## Net spin moment per atom and band gap for a set of crystals that contain iron

For 8 crystals that contain iron, the net spin moment per atom and band gap were calculated with HSE06 in VASP, and the results are collected in the table. The mean atomic mass follows from the formula alone and does not come from the calculations.

| crystal | structure | net moment per atom (μB) | band gap (eV) | mean atomic mass (u) |
|---|---|---|---|---|
| Sr2YFeO6 | Fm-3m | 0.300 | 2.0 | 41.6 |
| FePd3 | Cu3Au type | 1.159 | 0.0 | 93.8 |
| Sr2LuFeO6 | Fm-3m | 0.300 | 1.8 | 50.2 |
| NaFeBi2O6 | R3 | 0.500 | 1.5 | 59.3 |
| Fe3Sn | Cu3Au type | 2.138 | 0.0 | 71.6 |
| NaFeSb2O6 | R3 | 0.500 | 2.9 | 41.8 |
| BiFeO3 | R3c | 0.000 | 3.4 | 62.6 |
| NaFeAs2O6 | R3 | 0.500 | 2.9 | 32.5 |

The net spin moment per atom and the band gap broadly move in opposite directions: where the net spin moment per atom is larger, the band gap is mostly smaller. NaFeSb2O6 and Sr2LuFeO6 go against this tendency. The net spin moment per atom of NaFeSb2O6 is larger (0.500 μB against 0.300 μB), while its band gap is larger: 2.9 eV against 1.8 eV. The largest net spin moment per atom in the table belongs to Fe3Sn (2.138 μB), the smallest to BiFeO3 (0.000 μB). These calculations say nothing about whether each crystal can be made, and some of the crystals exist only on paper.